The numbers in this table are calculated, not measured: minimum direct gap and maximum atomic spin moment for 7 crystals that contain oxygen, from r2SCAN runs in VASP 6.6.1. Before these calculations, all structures had been relaxed with PBEsol. Mean atomic mass comes straight from the formula, not from the calculations.

```
crystal,mean atomic mass (u),minimum direct gap (eV),max. spin moment of an atom (μB)
MnAl2O4 (spinel),25,3.2,4.436
Mn3CrAgO8 (C2/m),35,0.8,2.863
NaMn3CrO8 (P-1),28,0.8,2.856
Rh3O4 (Fd-3m),53,0.6,1.925
LiMn3CrO8 (P-1),27,0.6,2.850
CrWO4 (P-42_1m),50,0.5,2.142
MnO2 (Pnnm),29,0.3,2.680
```

The maximum atomic spin moment runs from 1.925 μB for Rh3O4 up to 4.436 μB for MnAl2O4. Roughly speaking, minimum direct gap follows maximum atomic spin moment: a larger maximum atomic spin moment mostly goes with a larger minimum direct gap. MnO2 and Rh3O4 don't fit this. The maximum atomic spin moment of MnO2 is larger (2.680 μB vs. 1.925 μB), but its minimum direct gap of 0.3 eV is smaller than the 0.6 eV of Rh3O4.